Table entries give the maximum zone-centre phonon frequency without LO shift, minimum optical phonon frequency and mean nearest-neighbour distance for 7 crystals of three elements. These values come from MACE-MPA-0+D3(BJ) calculations carried out in MACE.

```
crystal           max. phonon at Γ, no LO shift (cm⁻¹)  min. optical phonon at Γ (cm⁻¹)  mean nearest-neighbour distance (Å)
La3ReO8 (Cmcm)                                  802.44                              −82                                2.087
GaInTe2 (P-6m2)                                 240.28                               18                                2.686
MoSeS (P-6m2)                                   471.57                               21                                2.472
AlGa4Sb5 (I-4m2)                                304.66                               46                                2.652
La5YO9 (P3m1)                                   512.07                               50                                2.392
Al4GaAs5 (I-4)                                  342.87                              103                                2.454
BaSiN2 (P3m1)                                   997.79                              112                                1.943
```

The mean nearest-neighbour distance ranges from 1.943 Å for BaSiN2 to 2.686 Å for GaInTe2. In general, the mean nearest-neighbour distance falls as the maximum zone-centre phonon frequency without LO shift rises, though not in every case. The tendency does not hold for MoSeS and Al4GaAs5: MoSeS has the higher maximum zone-centre phonon frequency without LO shift, 471.57 cm⁻¹ against 342.87 cm⁻¹, but a larger mean nearest-neighbour distance, 2.472 Å against 2.454 Å. Some frequencies in the table carry a negative sign. These entries stand for imaginary modes. Their presence shows that the structure is not stable in this form.